The table below gathers 8 elemental crystals and gives their density, density of states near the Fermi level and mean nearest-neighbour distance, all calculated with AM05 in Quantum ESPRESSO 7.5.

| crystal | density (g/cm³) | DOS within 0.2 eV of the Fermi level (states/eV per atom) | mean nearest-neighbour distance (Å) |
|---|---|---|---|
| Cu (bcc) | 9.366 | 0.31 | 2.45 |
| Co (bcc) | 9.340 | 1.48 | 2.39 |
| Co (I4/mmm) | 9.335 | 1.35 | 2.39 |
| Sb (bcc) | 7.847 | 0.60 | 3.22 |
| Se (Pm-3m) | 6.107 | 0.50 | 2.78 |
| Ge (diamond) | 5.265 | 0.02 | 2.46 |
| Al (hcp) | 2.763 | 0.41 | 2.83 |
| Cs (bcc) | 1.876 | 1.29 | 5.35 |

The mean nearest-neighbour distance and the density of states near the Fermi level show no clear connection in this table. Of all the crystals listed, Co (bcc) has the highest density of states near the Fermi level, namely 1.48 states/eV per atom, and Ge the lowest, namely 0.02 states/eV per atom.